## Films with (11-20) faces that contain palladium: surface energy and mean nearest-neighbour distance

The table below lists the surface energy and mean nearest-neighbour distance of 12 films with (11-20) faces that contain palladium. All values were calculated with EAM in LAMMPS.

```
crystal          crystal structure   film  surface energy (J/m²)  mean nearest-neighbour distance (Å)
Ag3Pd(11-20)                 P-6m2  5.6 Å                    1.2                                 2.72
AuPd(11-20)                   R-3m  7.0 Å                    1.4                                 2.70
Ag2Pd7(11-20)                P-31m  9.6 Å                    1.6                                 2.68
AgAu2Pd(11-20)               P-6m2  4.3 Å                    1.3                                 2.67
PdPt(11-20)                   R-3m  7.0 Å                    2.2                                 2.64
FePd(11-20)                   R-3m  4.0 Å                    1.8                                 2.55
NiPd(11-20)                WC type  6.6 Å                    1.7                                 2.54
CoPd(11-20)                   R-3m  5.4 Å                    1.9                                 2.52
Ni4PdPt2(11-20)                R3m  6.6 Å                    2.1                                 2.51
CoNiPd(11-20)                 P3m1  5.3 Å                    1.9                                 2.49
Ni2Pd(11-20)                 P-3m1  3.9 Å                    1.9                                 2.48
Co2NiPd(11-20)                R-3m  6.4 Å                    1.9                                 2.48
```

The mean nearest-neighbour distance and the surface energy tend to move in opposite directions: where the mean nearest-neighbour distance is larger, the surface energy is mostly lower. Here is one case that does not fit: the mean nearest-neighbour distance is 2.64 Å for PdPt(11-20) and 2.49 Å for CoNiPd(11-20), while the surface energy is 2.2 J/m² for PdPt(11-20) and 1.9 J/m² for CoNiPd(11-20), so PdPt(11-20) has the higher surface energy of the two.